Below you'll find 6 point defects in crystals that contain nitrogen with their substitution energy and maximum gap near the Fermi level. These are calculated values. The method was r2SCAN, run in VASP.

```
crystal	crystal structure	defect	substitution energy (eV)	max. gap near the Fermi level (eV)
ScN	rock salt	Y-doped, cell of 54 atoms	0.9	0.334
InN	wurtzite	Ti-doped, cell of 36 atoms	-3.1	0.403
PtN2	Pa-3	Sn-doped, cell of 24 atoms	0.4	1.336
Hf3N4	I-43d	Te-doped, cell of 56 atoms	8.9	1.383
BN	wurtzite	As-doped, cell of 72 atoms	10.0	4.555
Si2N2O	Cmc2_1	In-doped, cell of 40 atoms	6.4	4.871
```

As-doped BN comes out with the highest substitution energy, 10.0 eV. At the other end is Ti-doped InN, with -3.1 eV. Crystals with a larger maximum gap near the Fermi level mostly have a higher substitution energy as well. It is a tendency, not a strict rule. Ti-doped InN is one case that doesn't fit. Its maximum gap near the Fermi level of 0.403 eV is larger than the 0.334 eV of Y-doped ScN. Its substitution energy of -3.1 eV is lower than the 0.9 eV of Y-doped ScN.

The defects carry no charge. Their energies count atoms as exchanged with the pure elements.